Calculated density, density of states near the Fermi level and mean nearest-neighbour distance of crystals of four elements

We calculated the density, density of states near the Fermi level and mean nearest-neighbour distance of 14 crystals of four elements with PBEsol, using the unnamed code, and collected the results in the table. Mean atomic masses were taken from the formulas, not from the calculations.

| crystal | structure | density (g/cm³) | DOS within 0.2 eV of the Fermi level (states/eV per atom) | mean atomic mass (u) | mean nearest-neighbour distance (Å) |
|---|---|---|---|---|---|
| SrSc2NbO6 | R32 | 4.86 | 0.5 | 36.64 | 2.001 |
| VAlAsN | P3m1 | 4.45 | 0.5 | 41.71 | 2.045 |
| ZrNb2V2N5 | Imm2 | 7.43 | 0.6 | 44.90 | 2.090 |
| TaFePb2O6 | P4/mmm | 9.94 | 0.3 | 74.72 | 2.105 |
| ZrHf2TiN2 | Amm2 | 10.01 | 0.4 | 87.35 | 2.153 |
| Zr3HfCN3 | Pm-3m | 8.81 | 0.3 | 63.27 | 2.284 |
| TiTaWC | P-6m2 | 12.73 | 0.8 | 106.17 | 2.304 |
| In4As2PN | R3m | 5.64 | 0.1 | 81.76 | 2.434 |
| LaNi2SiBi | I4mm | 8.75 | 0.6 | 98.67 | 2.510 |
| ZrTaVSi6 | P2 | 6.33 | 0.3 | 54.63 | 2.538 |
| TiAl2NiCu4 | Pmmm | 6.85 | 0.6 | 51.84 | 2.558 |
| NiCuPdSn | Pmmm | 10.33 | 0.4 | 86.84 | 2.655 |
| Al3Ag3AuSb | Pmm2 | 8.25 | 0.3 | 90.41 | 2.690 |
| HgSn2Te2Se | I4/mmm | 7.55 | 0.3 | 128.70 | 2.876 |

The highest density in the table belongs to TiTaWC (12.73 g/cm³), the lowest to VAlAsN (4.45 g/cm³). Where the density is higher, the mean atomic mass is usually higher too. Not every pair follows this. For NiCuPdSn and HgSn2Te2Se the density is 10.33 g/cm³ and 7.55 g/cm³, and the mean atomic mass is 86.84 u and 128.70 u, so NiCuPdSn has the higher density but the lower mean atomic mass. Although the atoms of HgSn2Te2Se are heavier than those of NiCuPdSn, it is the less dense of the two, because its volume per atom of 28.322 Å³ is larger than the 13.962 Å³ of NiCuPdSn. Likewise, ZrNb2V2N5 has a higher density than In4As2PN (7.43 g/cm³ and 5.64 g/cm³), while its mean atomic mass is lower (44.90 u and 81.76 u). The extra room per atom decides the matter. With 24.080 Å³ per atom against 10.037 Å³, In4As2PN is less dense than ZrNb2V2N5 despite its heavier atoms. Averaged over the 3 crystals that contain vanadium, the density is 6.07 g/cm³. The remaining crystals average 8.52 g/cm³. Compare ZrNb2V2N5 and HgSn2Te2Se: the density is almost equal (7.43 g/cm³ against 7.55 g/cm³), while the mean atomic mass is 44.90 u against 128.70 u.